Formation energy and lattice parameter a of crystals of the CsCl type that contain nickel: calculated values

The formation energy and lattice parameter a of 7 crystals of the CsCl type that contain nickel are given below. These values come from calculations with PBE in SIESTA 5.4.2.

| crystal | formation energy (eV/atom) | a (Å) |
|---|---|---|
| NiMo | 0.2802 | 2.9944 |
| NiCu | 0.0925 | 2.8399 |
| NiPd | 0.0834 | 2.9898 |
| FeNi | 0.0491 | 2.8618 |
| InNi | 0.0132 | 3.1414 |
| NiGe | -0.0144 | 2.9733 |
| ZnNi | -0.2624 | 2.8691 |

Does the formation energy follow the lattice parameter a? For these crystals, no clear pattern emerges. For FeNi and ZnNi, the lattice parameter a is almost the same, at 2.8618 Å and 2.8691 Å. The formation energy is clearly different. It is 0.0491 eV/atom for FeNi and -0.2624 eV/atom for ZnNi.